## Survey of maximum gap near the Fermi level and maximum atomic spin moment in aluminium-doped crystals

Here are 12 aluminium-doped crystals with their maximum gap near the Fermi level and maximum atomic spin moment. Every value was computed with HSE06, and the runs were done in VASP. Before these calculations, all structures had been relaxed with r2SCAN.

```
crystal   crystal structure                      defect  max. gap near the Fermi level (eV)  max. spin moment of an atom (μB)
PbO2                   Pbcn  Al-doped, cell of 24 atoms                                0.65                             0.448
Ba2ZnAsN             P2_1/m  Al-doped, cell of 40 atoms                                1.01                             0.014
Ge3Sn3N8               R-3m  Al-doped, cell of 28 atoms                                1.59                             0.137
MnGa2Se4                I-4  Al-doped, cell of 35 atoms                                2.09                             4.438
Si3Sn3N8                 C2  Al-doped, cell of 28 atoms                                2.20                             0.147
CuPN2                 I-42d  Al-doped, cell of 32 atoms                                2.63                             0.211
SnS2                  I-42d  Al-doped, cell of 30 atoms                                2.70                             0.124
GeNi2O4              spinel  Al-doped, cell of 28 atoms                                3.11                             1.701
CuBC4N4               P-43m  Al-doped, cell of 40 atoms                                3.34                             0.154
Sr3GeO5               P-43m  Al-doped, cell of 36 atoms                                3.79                             0.203
Li2SiO3              Cmc2_1  Al-doped, cell of 36 atoms                                5.51                             0.402
CO2                  P3_121  Al-doped, cell of 54 atoms                                7.90                             0.193
```

Among these crystals, Al-doped MnGa2Se4 has the largest maximum atomic spin moment, at 4.438 μB, while Al-doped Ba2ZnAsN has the smallest maximum atomic spin moment, at 0.014 μB. Across this set, knowing the maximum gap near the Fermi level of a crystal says little about its maximum atomic spin moment.